Minimum optical phonon frequency, shear modulus and mean nearest-neighbour distance for a set of crystals that contain germanium

We report the minimum optical phonon frequency, shear modulus and mean nearest-neighbour distance of 8 crystals that contain germanium, calculated at the SevenNet-l3i5 level with SevenNet.

| crystal | min. optical phonon at Γ (cm⁻¹) | shear modulus (GPa) | mean nearest-neighbour distance (Å) |
|---|---|---|---|
| Si2GeSnO8 (Cmm2) | 177.7 | 136.43 | 1.8277 |
| MgGeO3 (Pnma) | -60.9 | 105.75 | 1.9457 |
| HfGeO4 (Pc) | 111.8 | 88.20 | 1.8854 |
| TiTaSi3Ge (C2) | 118.9 | 76.50 | 2.5808 |
| Mg2GeO4 (I-42d) | 109.0 | 38.70 | 1.8398 |
| Si8Ge3Sn (P3m1) | 46.8 | 38.59 | 2.4138 |
| Si2Ge3Sn (Imm2) | 73.9 | 29.38 | 2.4610 |
| Mg2GeSnSe6 (R3) | 55.3 | 14.62 | 2.6274 |

A higher shear modulus mostly goes with a smaller mean nearest-neighbour distance, though not in every case. For MgGeO3 and Mg2GeO4, the trend is reversed: 105.75 GPa against 38.70 GPa in shear modulus, but 1.9457 Å against 1.8398 Å in mean nearest-neighbour distance, so the mean nearest-neighbour distance of MgGeO3 is larger. An additional deviation involves TiTaSi3Ge and Si8Ge3Sn. Despite a higher shear modulus of 76.50 GPa against 38.59 GPa for Si8Ge3Sn, TiTaSi3Ge has a mean nearest-neighbour distance of 2.5808 Å, which is larger than the value of 2.4138 Å for Si8Ge3Sn. The shear modulus barely separates Mg2GeO4 (38.70 GPa) from Si8Ge3Sn (38.59 GPa), whereas the mean nearest-neighbour distance does (1.8398 Å versus 2.4138 Å). As is customary, the phonon frequencies reported here use negative values for imaginary modes. A structure with such modes is not stable in the given form.